### Values of net spin moment per atom and mean nearest-neighbour distance for crystals of four elements

The following table covers 10 crystals of four elements. It shows their calculated net spin moment per atom and mean nearest-neighbour distance, obtained with r2SCAN in the unnamed plane-wave code. Keep in mind that the mean atomic mass is fixed by the formula. It is not an outcome of the calculations.

```
crystal     structure  mean atomic mass (u)  net moment per atom (μB)  mean nearest-neighbour distance (Å)
MgCoHg2O4          Cm                 68.55                      0.00                               2.0319
Eu2MnCrBi4       Imm2                155.85                      0.05                               3.0813
Na4CuPdF8         P-1                 29.57                      0.07                               2.0314
YTiAl2O6        I-42m                 28.67                      0.10                               1.9336
TiTaCN          P-6m2                 63.71                      0.19                               2.1993
Sr2ZrRuO6      P4/mmm                 46.35                      0.21                               2.1604
Ba2VMnO6         Pmm2                 47.65                      0.40                               2.0352
MnHg2ReO6       Fm-3m                 73.83                      0.42                               2.0813
MnCd4Te4Se        R3m                109.39                      0.50                               2.7551
TiMnCo4Sn2     P4/mmm                 71.99                      0.88                               2.5995
```

Sorting the rows by mean atomic mass reveals a pattern. Crystals whose mean atomic mass is higher tend to have a mean nearest-neighbour distance that is larger, though not in every case. MgCoHg2O4 and Sr2ZrRuO6 go against this tendency. MgCoHg2O4 has the higher mean atomic mass of the two (68.55 u and 46.35 u), but its mean nearest-neighbour distance of 2.0319 Å is smaller than that of Sr2ZrRuO6, which is 2.1604 Å. The mean nearest-neighbour distance is largest for Eu2MnCrBi4 (3.0813 Å) and smallest for YTiAl2O6 (1.9336 Å).